Values of densities of states near the Fermi level were computed with WC in FLEUR MaX-R8.1 for 20 crystals that contain copper. They are listed below. Structural relaxation had been carried out beforehand with PBEsol. The mean atomic mass is not a result of the calculations. It follows directly from the chemical formula.

| crystal | structure | DOS within 0.2 eV of the Fermi level (states/eV per atom) | mean atomic mass (u) |
|---|---|---|---|
| RbCu4S3 | P4/mmm | 0.50 | 54 |
| TbCuAs2 | P4/nmm | 2.31 | 93 |
| Ni5Cu3 | R-3m | 1.20 | 61 |
| Al3NiCu | P3m1 | 0.20 | 41 |
| Ni3Cu4 | I4/mmm | 0.89 | 61 |
| TiGaCu2 | Heusler | 0.41 | 61 |
| InCuTeO | Pmm2 | 0.31 | 80 |
| NiCu2AuSn2 | I4mm | 0.34 | 103 |
| ZrCu | R-3m | 1.05 | 77 |
| AlCuAg | P3m1 | 0.30 | 66 |
| CuAgRu | I4mm | 0.89 | 91 |
| Sc2V2CoCu | P4/mmm | 0.78 | 52 |
| CuPdSn2 | Pnnm | 0.35 | 102 |
| CuSe2 | Pnnm | 0.48 | 74 |
| MnCu2Sn | Cmcm | 0.50 | 75 |
| Ti4Cu3Ir | P4/mmm | 1.18 | 72 |
| CuAg5Sn2 | Pm | 0.26 | 105 |
| CuAuTe | Cmcm | 0.22 | 129 |
| NiCu4Ag | R-3m | 0.47 | 70 |
| NiCu7 | Fm-3m | 0.33 | 63 |

No clear relation between the density of states near the Fermi level and the mean atomic mass can be seen in this table. The density of states near the Fermi level ranges from 0.20 states/eV per atom for Al3NiCu to 2.31 states/eV per atom for TbCuAs2.